### Results for crystals of the Cu3Au type: lattice parameter a and density

We calculated the lattice parameter a and density of 10 crystals of the Cu3Au type with PBE, using VASP 6.6.1, and the results are given below.

| crystal | a (Å) | density (g/cm³) |
|---|---|---|
| Cs3Ga | 6.47 | 2.9 |
| Cs3C | 6.14 | 2.9 |
| CaZr3 | 4.65 | 5.2 |
| Cs3Pt | 5.68 | 5.4 |
| ScAs3 | 4.26 | 5.8 |
| PdB3 | 3.28 | 6.5 |
| RuAs3 | 4.08 | 8.0 |
| AuAs3 | 4.26 | 9.1 |
| KHf3 | 4.64 | 9.5 |
| MnHg3 | 4.24 | 14.3 |

With almost equal lattice parameter a (4.26 Å for ScAs3, 4.24 Å for MnHg3), the two differed clearly in density, at 5.8 g/cm³ and 14.3 g/cm³. Where the lattice parameter a was larger, the density was usually lower.

A counterexample was KHf3 compared with PdB3. Its lattice parameter a of 4.64 Å exceeded the 3.28 Å of PdB3, but its density of 9.5 g/cm³ was higher than the 6.5 g/cm³ of PdB3. The mean density was 3.7 g/cm³ for the 3 crystals that contain caesium, against 8.3 g/cm³ for the rest.

Densities from PBE are usually slightly too low, since its volumes are slightly larger than measured.